# Table of outward shift of the neighbours, defect formation energy and density of states near the Fermi level for point defects in crystals that contain silicon

None of the numbers below were measured. The outward shift of the neighbours, defect formation energy and density of states near the Fermi level of these 10 point defects in crystals that contain silicon were calculated with r2SCAN in VASP 6.6.1.

| crystal | crystal structure | defect | mean outward shift of neighbours (Å) | defect formation energy (eV) | DOS within 0.4 eV of the Fermi level (states/eV per atom) |
|---|---|---|---|---|---|
| BaPtSi3 | I4mm | Ba vacancy, cell of 24 atoms | -0.14 | 3.560 | 0.3 |
| Si4SnC | Imm2 | Si-on-C antisite, cell of 30 atoms | 0.32 | -1.628 | 0.1 |
| ZrPtSi2 | Pmc2_1 | Pt vacancy, cell of 31 atoms | -0.03 | 2.402 | 0.5 |
| Ta5Si3 | I4/mcm | Si vacancy (10-fold site), cell of 31 atoms | -0.01 | 4.206 | 0.3 |
| CoNi2Si6 | I4/mmm | Co vacancy, cell of 35 atoms | -0.08 | 3.408 | 0.2 |
| Si7C | P-4m2 | Si vacancy (site 1 of 4), cell of 31 atoms | -0.20 | 3.253 | 0.2 |
| Ti2TaNbSi4 | Pmmm | Nb-on-Si antisite (site 2 of 2), cell of 32 atoms | 0.00 | 1.010 | 0.5 |
| WMoSi3Ge | P4mm | Ge-on-Mo antisite, cell of 24 atoms | 0.06 | 6.027 | 0.3 |
| CoNiSi4 | R-3m | Si-on-Co antisite, cell of 24 atoms | 0.11 | 3.912 | 0.2 |
| W4MoSi10 | Immm | W vacancy (site 1 of 2), cell of 29 atoms | -0.04 | 3.671 | 0.1 |

Sorting the crystals by density of states near the Fermi level does not bring any clear order to their outward shifts of the neighbours. No crystal in the table exceeds the outward shift of the neighbours of the Si-on-C antisite in Si4SnC, at 0.32 Å, and none falls below that of the Si vacancy in Si7C, at -0.20 Å.

These are neutral defects, and any atom added or removed is exchanged with its pure element.